**Worked example: c-axis Drude plasma energy, density, formation energy and mean nearest-neighbour distance of crystals of space group P4/mmm**

Here we look at 10 crystals of space group P4/mmm. Their c-axis Drude plasma energy, density, formation energy and mean nearest-neighbour distance were calculated with PBE, using VASP 6.6.1, and are collected in the table.

\begin{tabular}{lrrrr}
\hline
crystal & c-axis Drude plasma energy (eV) & density (g/cm³) & formation energy (eV/atom) & mean nearest-neighbour distance (Å) \\
\hline
TiGa & 4.2 & 6.19 & -0.47 & 2.814 \\
In3Cu & 7.6 & 7.53 & 0.07 & 2.958 \\
HfRu2Ge & 1.8 & 12.13 & -0.53 & 2.699 \\
Al2CuRu & 4.9 & 6.74 & -0.51 & 2.586 \\
MnGa & 6.3 & 7.69 & -0.14 & 2.652 \\
CoNiB2 & 5.4 & 7.37 & 0.01 & 2.150 \\
NiPt & 6.6 & 15.73 & -0.10 & 2.642 \\
CoNiSi2 & 5.0 & 6.56 & -0.35 & 2.418 \\
Al3RhIr2 & 4.3 & 11.52 & -0.99 & 2.602 \\
Al2CoRu & 4.8 & 7.02 & -0.62 & 2.530 \\
\hline
\end{tabular}

As a rule, the c-axis Drude plasma energy and the formation energy rise together here, although the rule need not hold for every pair. A case that runs against it is Al3RhIr2, whose c-axis Drude plasma energy of 4.3 eV exceeds the 1.8 eV of HfRu2Ge, while its formation energy of -0.99 eV/atom is lower than the value for HfRu2Ge, -0.53 eV/atom. If we separate the 3 crystals that contain ruthenium from the rest, the mean c-axis Drude plasma energy is 3.8 eV for the first group and 5.6 eV for the second.

Measured volumes are usually slightly smaller than those from PBE, so densities from PBE tend to be slightly too low.